**Table of electron affinity, minimum direct gap and ionisation energy for films with (010) faces**

Here we list 10 films with (010) faces together with their electron affinity, minimum direct gap and ionisation energy. The values are results of PBE+D3(BJ) calculations that we run in SIESTA. A relaxation with PBE provides the crystal structures for these calculations.

| crystal | crystal structure | film | electron affinity (eV) | minimum direct gap (eV) | ionisation energy (eV) |
|---|---|---|---|---|---|
| Al3BP4(010) | Cm | 9.3 Å | 3.87 | 1.6 | 5.363 |
| Ga5Sb2As3(010) | Cm | 4.2 Å | 3.61 | 1.6 | 4.956 |
| Al2GaAsP2(010) | Imm2 | 17.8 Å | 4.18 | 1.7 | 5.191 |
| AlGa2Sb2As(010) | Imm2 | 8.6 Å | 3.74 | 0.9 | 4.555 |
| In5As2P3(010) | Cm | 8.6 Å | 3.81 | 1.2 | 4.990 |
| ZnSiN2(010) | Pna2_1 | 6.3 Å | 3.56 | 2.8 | 6.013 |
| Ca4LiGaAs4(010) | Cm | 4.2 Å | 3.00 | 1.3 | 4.207 |
| Ga3AlAs4(010) | Cm | 8.2 Å | 3.81 | 1.4 | 4.977 |
| Ga2S3(010) | Cc | 6.6 Å | 3.91 | 2.1 | 5.958 |
| CuAgS(010) | Cmcm | 6.8 Å | 4.19 | 1.5 | 4.968 |

Crystals with a larger minimum direct gap mostly have a higher ionisation energy as well. Compare Ga5Sb2As3(010) with In5As2P3(010): Ga5Sb2As3(010) has the larger minimum direct gap, 1.6 eV against 1.2 eV, while its ionisation energy of 4.956 eV is lower than the 4.990 eV of In5As2P3(010). For the 6 crystals that contain arsenic, the mean minimum direct gap is 1.4 eV. For all others it is 2.0 eV.